## Table of band gaps for crystals that contain fluorine

This page collects the calculated band gaps of 19 crystals that contain fluorine, obtained with PBE in Quantum ESPRESSO. The structures were relaxed beforehand with PBEsol, a different method. Unlike the other columns, the mean atomic mass is taken from the formula.

```
crystal,structure,mean atomic mass (u),band gap (eV)
LaMg2Te3F,P-6m2,84.19,1.5
PbF2,P2_12_12_1,81.73,4.3
NbSbF,R3m,77.89,0.0
CsIF2,R-3m,74.45,2.5
Cs2HF,R-3m,71.46,3.3
Os2N3F3,C2,59.93,0.0
Rb2GaAuF6,Fm-3m,55.16,0.6
Ba3SrF8,Pm-3m,54.30,6.6
InOF,Fddd,49.94,1.6
PtGeF6,R-3m,47.71,1.7
LiAgF,P2/m,44.60,0.0
LaVN2F2,Imma,42.64,1.4
LiIrF6,R-3,39.14,0.0
CuF2,P4_2/mnm,33.85,0.0
Li3WF6,Fm-3m,31.86,0.0
FeF2,P4_2/mnm,31.28,0.0
LiBrF6,R-3,25.10,3.8
Na3Li2F5,R-3m,17.78,6.9
NaHF2,R-3m,15.50,7.0
```

There is no clear link between band gap and mean atomic mass here.

Band gaps from PBE are usually smaller than measured ones.